## The band gaps of crystals that contain sulfur

My calculations with SCAN in VASP 6.6.1 gave the band gaps of the 13 crystals that contain sulfur shown in the table. For the geometry of each crystal I used structures relaxed earlier with LDA. I did not calculate the mean atomic mass, since it can be worked out from the chemical formula alone.

```
crystal	mean atomic mass (u)	band gap (eV)
HgS (P6_3mc)	116.3	0.00
HgPbSeS (R3m)	129.7	0.60
LiYS2O8 (Amm2)	24.0	5.66
AlGa2InS6 (R3)	47.4	1.59
Zn2GeS4 (I-42m)	47.4	2.74
Hg4Te2SeS (Pm)	146.1	0.00
Ga2S3 (Imm2)	47.1	1.89
Mg4Se3S (R3m)	45.8	3.45
IrSbS (Pmn2_1)	115.3	0.69
Cd4SeS3 (P3m1)	78.1	1.33
Nb2S5 (I4/mmm)	49.4	0.00
Zn4SeS3 (P3m1)	54.6	2.39
Mg2Hg2Te2SeS (Pmm2)	102.0	0.67
```

I split the table into the 4 crystals that contain mercury and the rest. The first group has a mean band gap of 0.32 eV, the second one of 2.19 eV. The band gap and the mean atomic mass mostly move in opposite directions: when the band gap is larger, the mean atomic mass is usually lower. For IrSbS and Nb2S5, the relation is reversed. The band gap of IrSbS is larger (0.69 eV against 0.00 eV), but its mean atomic mass is higher (115.3 u against 49.4 u).

Calculations like these do not show whether all of these crystals can actually be made, and some of them exist only on paper.